The calculations used r2SCAN+D3(BJ) in the unnamed code and cover 11 crystals of space group P2/m. For each, the table gives the minimum optical phonon frequency, lattice parameter b and volume per atom.

```
crystal,min. optical phonon at Γ (cm⁻¹),b (Å),volume per atom (Å³)
BiSbTe3,35.0,4.3325,33.9
Sb4Te4SeS,42.1,4.1713,30.4
ZrSeS,68.2,3.7262,24.2
SiSeS,131.4,3.3798,19.9
SnSeS,69.2,3.7442,24.7
ZrSnS4,45.1,3.6546,23.1
SiGeSn2O8,134.4,2.9905,10.2
Bi4Te4SeS,35.6,4.2774,32.4
As4Te4SeS,15.3,3.9204,26.0
GeSeS,95.7,3.5068,21.4
YSc2InN4,120.4,3.2794,12.4
```

Of all crystals listed, SiGeSn2O8 has the highest minimum optical phonon frequency (134.4 cm⁻¹), while As4Te4SeS has the lowest minimum optical phonon frequency (15.3 cm⁻¹). In most cases, the crystals with the higher minimum optical phonon frequency have the smaller volume per atom. A departure from this pattern appears for SnSeS and ZrSnS4. The minimum optical phonon frequency is higher for SnSeS (69.2 cm⁻¹) than for ZrSnS4 (45.1 cm⁻¹), yet the volume per atom is larger for SnSeS (24.7 Å³) than for ZrSnS4 (23.1 Å³). Moving one element down its group gives the series SiSeS 131.4 cm⁻¹, GeSeS 95.7 cm⁻¹, SnSeS 69.2 cm⁻¹, and the minimum optical phonon frequency drops at every step. The mean minimum optical phonon frequency is 32.0 cm⁻¹ among the 4 crystals that contain tellurium and 94.9 cm⁻¹ among the others.